# Crystals that contain germanium, computed minimum direct gaps

This table covers 13 crystals that contain germanium. The columns give minimum direct gaps, calculated with G0W0@PBE in VASP 6.6.1. Before these calculations, the structures had been relaxed with PBEsol. The mean atomic mass comes from the formula, not from the calculations.

\begin{tabular}{lrr}
\hline
crystal & minimum direct gap (eV) & mean atomic mass (u) \\
\hline
Al2SiGeO7 (Cm) & 6.483 & 24.24 \\
Y2HfGeO7 (Cm) & 6.217 & 49.18 \\
GeO2 (P3\_221) & 6.025 & 34.88 \\
Ge2SnO6 (C2) & 4.743 & 40.00 \\
ZrGe2SnO6 (R3m) & 4.500 & 45.12 \\
GeC (zinc blende) & 4.407 & 42.32 \\
GeSnO4 (Pnc2) & 2.948 & 42.56 \\
GeSiC2 (P-4m2) & 2.590 & 31.18 \\
ZrGeO4 (P-4m2) & 2.316 & 37.98 \\
CsTlGe2Cl6 (P4/mmm) & 1.113 & 69.53 \\
SiGe (Ama2) & 0.935 & 50.36 \\
GePb2O6 (C2) & 0.745 & 64.78 \\
Ge2TeS (R3m) & 0.341 & 76.23 \\
\hline
\end{tabular}

- Where the minimum direct gap is larger, the mean atomic mass is mostly lower.
- Compare Y2HfGeO7 and GeSiC2. For Y2HfGeO7, the minimum direct gap is 6.217 eV, for GeSiC2 it is 2.590 eV. So the minimum direct gap of Y2HfGeO7 is larger. But the mean atomic mass of Y2HfGeO7, 49.18 u, is higher than that of GeSiC2, 31.18 u.
- Al2SiGeO7 has the largest minimum direct gap in the table, 6.483 eV. The smallest minimum direct gap belongs to Ge2TeS, with 0.341 eV.